Work function and density of states near the Fermi level in a set of films with (110) faces

For 9 films with (110) faces, the work function and density of states near the Fermi level were obtained from PW91 calculations carried out with Quantum ESPRESSO, and the results are collected in the following table. The underlying structures are those obtained from an earlier relaxation with PBE.

| crystal | crystal structure | film | work function (eV) | DOS within 0.2 eV of the Fermi level (states/eV per atom) |
|---|---|---|---|---|
| ZrS(110) | – | 8 Å, S at the surface | 3.05 | 0.562 |
| HfN(110) | rock salt | 9.6 Å | 3.68 | 0.438 |
| MgPb(110) | P4/mmm | 15.7 Å | 3.82 | 0.483 |
| Zr3Te2S(110) | – | 8 Å, Te at the surface | 3.94 | 0.845 |
| Nb3W(110) | Fm-3m | 9.2 Å | 4.53 | 1.071 |
| TiTa(110) | CsCl type | 11.6 Å | 4.56 | 1.826 |
| InP(110) | – | 10 Å, In at the surface | 4.67 | 0.519 |
| AlAgRhRu(110) | F-43m | 8.7 Å | 4.70 | 1.441 |
| Ta(110) | bcc | 21.1 Å | 4.76 | 1.337 |

A larger work function is usually accompanied by a higher density of states near the Fermi level in this table. Not every crystal fits. MgPb(110) has a larger work function than ZrS(110) (3.82 eV against 3.05 eV), but a lower density of states near the Fermi level (0.483 states/eV per atom against 0.562 states/eV per atom). Among the crystals in the table, Ta(110) has the largest work function, at 4.76 eV, while ZrS(110) has the smallest, at 3.05 eV.